The table lists formation energy and density for 17 crystals of space group Cmcm, calculated with PBEsol in VASP.

```json
[
  {"crystal": "GaIn2", "formation energy (eV/atom)": 0.035, "density (g/cm³)": 7.2},
  {"crystal": "TaSbSe5", "formation energy (eV/atom)": 0.022, "density (g/cm³)": 3.7},
  {"crystal": "TaSbS5", "formation energy (eV/atom)": -0.039, "density (g/cm³)": 3.2},
  {"crystal": "Al6Cu2Ru", "formation energy (eV/atom)": -0.211, "density (g/cm³)": 4.5},
  {"crystal": "SrSn4", "formation energy (eV/atom)": -0.388, "density (g/cm³)": 6.7},
  {"crystal": "AgCl", "formation energy (eV/atom)": -0.400, "density (g/cm³)": 6.2},
  {"crystal": "ZrAl", "formation energy (eV/atom)": -0.472, "density (g/cm³)": 5.1},
  {"crystal": "SnPb2Se3", "formation energy (eV/atom)": -0.500, "density (g/cm³)": 7.7},
  {"crystal": "ZrGe", "formation energy (eV/atom)": -0.612, "density (g/cm³)": 6.5},
  {"crystal": "TaB", "formation energy (eV/atom)": -0.866, "density (g/cm³)": 14.3},
  {"crystal": "Nb3N5", "formation energy (eV/atom)": -1.025, "density (g/cm³)": 5.7},
  {"crystal": "YScInN3", "formation energy (eV/atom)": -1.227, "density (g/cm³)": 6.3},
  {"crystal": "Sn2Pb3O7", "formation energy (eV/atom)": -1.408, "density (g/cm³)": 9.3},
  {"crystal": "Li2FeO4", "formation energy (eV/atom)": -1.462, "density (g/cm³)": 3.0},
  {"crystal": "ZrTi2N3", "formation energy (eV/atom)": -1.894, "density (g/cm³)": 6.2},
  {"crystal": "Nb2O5", "formation energy (eV/atom)": -2.714, "density (g/cm³)": 4.5},
  {"crystal": "La3TaO7", "formation energy (eV/atom)": -3.468, "density (g/cm³)": 7.3}
]
```

Density ranges from 3.0 g/cm³ for Li2FeO4 to 14.3 g/cm³ for TaB. Density and formation energy do not follow each other in any evident way here.